Crystals that contain potassium and their exciton binding energies

I ran HSE06+BSE calculations in VASP 6.6.1 for 11 crystals that contain potassium. The table gives their exciton binding energies. The structures were not relaxed with the method used here. That step was done with HSE06. Mean atomic mass needs no calculation here. The formula alone gives it.

| crystal | mean atomic mass (u) | binding energy of the lowest direct exciton (eV) |
|---|---|---|
| KLi7O4 (P-43m) | 12.6 | 1.12 |
| K2CO3 (P6_3/mcm) | 23.0 | 2.56 |
| K7LiO4 (P-43m) | 28.7 | 0.71 |
| K3SbO4 (P-43n) | 37.9 | 1.64 |
| KN3 (R-3m) | 20.3 | 4.08 |
| KO (P4_2/mnm) | 27.5 | 2.41 |
| K2TaNbO6 (R3m) | 44.8 | 0.52 |
| K2O (antifluorite) | 31.4 | 0.68 |
| Rb2KNb3O9 (P3m1) | 42.2 | 0.71 |
| K5Li3O4 (P-43m) | 23.4 | 0.77 |
| KNbO3 (P4mm) | 36.0 | 0.49 |

Crystals with a larger exciton binding energy mostly have a lower mean atomic mass. It is a tendency, not a strict rule. Compare K3SbO4 with K7LiO4. K3SbO4 has the larger exciton binding energy of the two, 1.64 eV against 0.71 eV. Its mean atomic mass is still higher, 37.9 u against 28.7 u.

Averaged over the 3 crystals that contain niobium, the exciton binding energy is 0.57 eV. For the rest it is 1.75 eV. The largest exciton binding energy belongs to KN3, with 4.08 eV. The smallest belongs to KNbO3, with 0.49 eV.